Values of change in volume per atom and distance to the site's neighbours across point defects in crystals that contain oxygen

Using SevenNet at the SevenNet-0 level, we calculated the change in volume per atom and distance to the site's neighbours of 14 point defects in crystals that contain oxygen. The table summarizes the results.

| crystal | crystal structure | defect | change in volume (%) | mean distance to neighbours (Å) |
|---|---|---|---|---|
| La2O3 | P-3m1 | N-doped, cell of 30 atoms | 0.59 | 2.38 |
| HfSiGeSnO8 | Imm2 | Sb-doped, cell of 48 atoms | 0.03 | 2.05 |
| Ta2O5 | Cmmm | Cl-doped, cell of 28 atoms | 3.11 | 2.49 |
| ZrTi3O8 | C222 | N-doped, cell of 36 atoms | 0.35 | 2.00 |
| MgSb2O6 | P4_2/mnm | N-doped, cell of 36 atoms | 0.74 | 2.09 |
| CoPtO2 | R-3m | F-doped, cell of 28 atoms | 1.58 | 2.03 |
| ZrHfSi2O8 | I-4m2 | 12.5% N | 1.65 | 1.72 |
| SrCuO2 | P4/mmm | In-doped, cell of 32 atoms | 2.55 | 2.10 |
| SiGeO4 | Cmmm | Ga-doped, cell of 24 atoms | 2.17 | 1.96 |
| LuScSi2O7 | C2 | N-doped, cell of 33 atoms | 0.24 | 1.72 |
| YAgO2 | P6_3/mmc | N-doped, cell of 32 atoms | 0.02 | 2.24 |
| SiO2 | C2/c | Sn-doped, cell of 24 atoms | 6.77 | 1.94 |
| KNbO3 | R3m | 8.33% Cl | 8.20 | 2.54 |
| Sr2ZrRuO6 | I4/m | 8.33% F | 1.22 | 2.22 |

The distance to the site's neighbours of Ga-doped SiGeO4, 1.96 Å, is close to that of Sn-doped SiO2, 1.94 Å. Their changes in volume per atom, 2.17 % and 6.77 %, are not. The distance to the site's neighbours and the change in volume per atom show no clear relation in this table. Crystals that contain silicon, 5 in number, average 1.88 Å in distance to the site's neighbours, while the rest average 2.23 Å.